# Density, lattice parameter b, lattice parameter a and formation energy for a set of crystals of space group Pnnm that contain nitrogen

Using the unnamed code with PBEsol, I obtained density, lattice parameter b, lattice parameter a and formation energy for 6 crystals of space group Pnnm that contain nitrogen. These are listed in the table.

```
crystal  density (g/cm³)  b (Å)   a (Å)  formation energy (eV/atom)
HfMoN2              11.7  5.742  5.0326                     -1.0704
NbMoN2               8.8  5.716  4.9331                     -0.9119
VMoN2                7.9  5.463  4.8114                     -0.9285
TiMoN2               7.4  5.542  4.8797                     -1.1738
CN                   3.5  5.283  3.9284                      0.2161
SiN                  2.8  7.235  4.8058                     -0.9362
```

The largest lattice parameter a in the table belongs to HfMoN2 (5.0326 Å), the smallest to CN (3.9284 Å). On the whole, a larger lattice parameter a goes with a higher density in this table.

TiMoN2 and VMoN2 are an exception. TiMoN2 has the larger lattice parameter a (4.8797 Å against 4.8114 Å). Yet its density is lower, at 7.4 g/cm³ against 7.9 g/cm³. VMoN2 and SiN have nearly the same lattice parameter a (4.8114 Å and 4.8058 Å), but clearly different densities: 7.9 g/cm³ and 2.8 g/cm³.